### Table of minimum direct gaps for crystals of space group P4/mmm

Using VASP with G0W0@PBE, we computed minimum direct gaps for 7 crystals of space group P4/mmm. The values follow. Prior to these runs, each structure was relaxed with r2SCAN. Unlike the other columns, the mean atomic mass follows from the formula alone.

| crystal | mean atomic mass (u) | minimum direct gap (eV) |
|---|---|---|
| SrHfAl2O6 | 41.6 | 4.39 |
| SrZrAl2O6 | 32.9 | 3.83 |
| SrCaS2 | 48.0 | 4.11 |
| CaTi2PbO6 | 43.9 | 3.23 |
| HfAl2PbO6 | 53.6 | 4.29 |
| ZrHfO4 | 55.6 | 4.79 |
| SrTiAl2O6 | 28.5 | 1.69 |

Values of minimum direct gap run from 1.69 eV (SrTiAl2O6) up to 4.79 eV (ZrHfO4). Where the mean atomic mass is higher, the minimum direct gap is usually larger too. An exception: SrCaS2 has the higher mean atomic mass (48.0 u against 41.6 u for SrHfAl2O6) but a smaller minimum direct gap (4.11 eV against 4.39 eV). In the series SrTiAl2O6 1.69 eV, SrZrAl2O6 3.83 eV, SrHfAl2O6 4.39 eV, the minimum direct gap increases with each step down the group. Averaged over the 3 crystals that contain hafnium, the minimum direct gap is 4.49 eV. For the rest it is 3.21 eV.